## Computed maximum gap near the Fermi level, maximum shift of a host atom and outward shift of the neighbours of point defects in crystals that contain tin

This table holds the maximum gap near the Fermi level, maximum shift of a host atom and outward shift of the neighbours that I calculated for 8 point defects in crystals that contain tin. The calculations were done with PBEsol in GPAW.

```json
[
  {"crystal": "SnSeS", "crystal structure": "–", "defect": "Sn vacancy (next to 4 S and 2 Se), sheet, cell of 26 atoms", "max. gap near the Fermi level (eV)": 1.308, "max. shift of a host atom (Å)": 1.33, "mean outward shift of neighbours (Å)": 0.35},
  {"crystal": "SiGeSnO6", "crystal structure": "P1", "defect": "O vacancy (site 1 of 6), cell of 26 atoms", "max. gap near the Fermi level (eV)": 2.873, "max. shift of a host atom (Å)": 0.47, "mean outward shift of neighbours (Å)": -0.19},
  {"crystal": "Si5SnC6", "crystal structure": "Cm", "defect": "C-on-Si antisite (site 5 of 5), cell of 24 atoms", "max. gap near the Fermi level (eV)": 0.672, "max. shift of a host atom (Å)": 0.23, "mean outward shift of neighbours (Å)": -0.21},
  {"crystal": "SiSn3C4", "crystal structure": "P-43m", "defect": "Si-on-Sn antisite, cell of 32 atoms", "max. gap near the Fermi level (eV)": 1.503, "max. shift of a host atom (Å)": 0.21, "mean outward shift of neighbours (Å)": -0.21},
  {"crystal": "Si4SnC5", "crystal structure": "I-4", "defect": "Sn-on-Si antisite, cell of 30 atoms", "max. gap near the Fermi level (eV)": 1.489, "max. shift of a host atom (Å)": 0.21, "mean outward shift of neighbours (Å)": 0.20},
  {"crystal": "Si5Ge7Sn2", "crystal structure": "Imm2", "defect": "Si-on-Sn antisite, cell of 28 atoms", "max. gap near the Fermi level (eV)": 0.263, "max. shift of a host atom (Å)": 0.19, "mean outward shift of neighbours (Å)": -0.17},
  {"crystal": "Si5Ge6Sn", "crystal structure": "Cm", "defect": "Sn-on-Ge antisite (site 5 of 6), cell of 36 atoms", "max. gap near the Fermi level (eV)": 0.273, "max. shift of a host atom (Å)": 0.13, "mean outward shift of neighbours (Å)": 0.12},
  {"crystal": "GeSn3O8", "crystal structure": "P2/m", "defect": "Ge-on-Sn antisite (site 2 of 2), cell of 24 atoms", "max. gap near the Fermi level (eV)": 0.621, "max. shift of a host atom (Å)": 0.12, "mean outward shift of neighbours (Å)": -0.11}
]
```

No clear connection between the maximum gap near the Fermi level and the outward shift of the neighbours shows up in these results. With maximum gaps near the Fermi level of 1.503 eV and 1.489 eV, the Si-on-Sn antisite in SiSn3C4 and the Sn-on-Si antisite in Si4SnC5 are nearly alike in this respect, but not in outward shift of the neighbours, which is −0.21 Å and 0.20 Å.